**Calculated surface energy, work function and mean nearest-neighbour distance for a set of films with (110) faces**

The surface energy, work function and mean nearest-neighbour distance shown below for 10 films with (110) faces were calculated with PBE, with every run done in VASP.

| crystal | crystal structure | film | surface energy (J/m²) | work function (eV) | mean nearest-neighbour distance (Å) |
|---|---|---|---|---|---|
| NiIr(110) | P4/mmm | 7.5 Å | 2.56 | 5.214 | 2.550 |
| IrRu(110) | P4/mmm | 5.7 Å | 3.09 | 5.124 | 2.649 |
| NiPd(110) | P4/mmm | 7.7 Å | 1.70 | 4.976 | 2.567 |
| Fe2PdPt(110) | P4/mmm | 5.8 Å | 1.94 | 4.772 | 2.633 |
| Pd(110) | fcc | 8.4 Å | 1.63 | 4.771 | 2.714 |
| TiZnNiCu(110) | P4mm | 6.5 Å | 1.39 | 4.262 | 2.491 |
| MoSiGe(110) | I4mm | 11.6 Å | 1.90 | 4.195 | 2.584 |
| TiTaC2(110) | P4/mmm | 6.6 Å | 1.52 | 3.681 | 2.150 |
| Hf3TiCN3(110) | P4mm | 11.3 Å | 1.44 | 2.559 | 2.170 |
| Zr5CN4(110) | I4/mmm | 4.6 Å | 1.48 | 2.505 | 2.219 |

At the two ends of the surface energy range stand IrRu(110), at the top with 3.09 J/m², and TiZnNiCu(110), at the bottom with 1.39 J/m². In this set, a larger work function generally comes with a higher surface energy, although the relation is not strict. The trend has exceptions. Pd(110) has a larger work function than MoSiGe(110) (4.771 eV against 4.195 eV), yet its surface energy, 1.63 J/m², is lower than that of MoSiGe(110), 1.90 J/m². For the other crystals the mean surface energy is 2.04 J/m², whereas the 3 crystals that contain titanium average 1.45 J/m².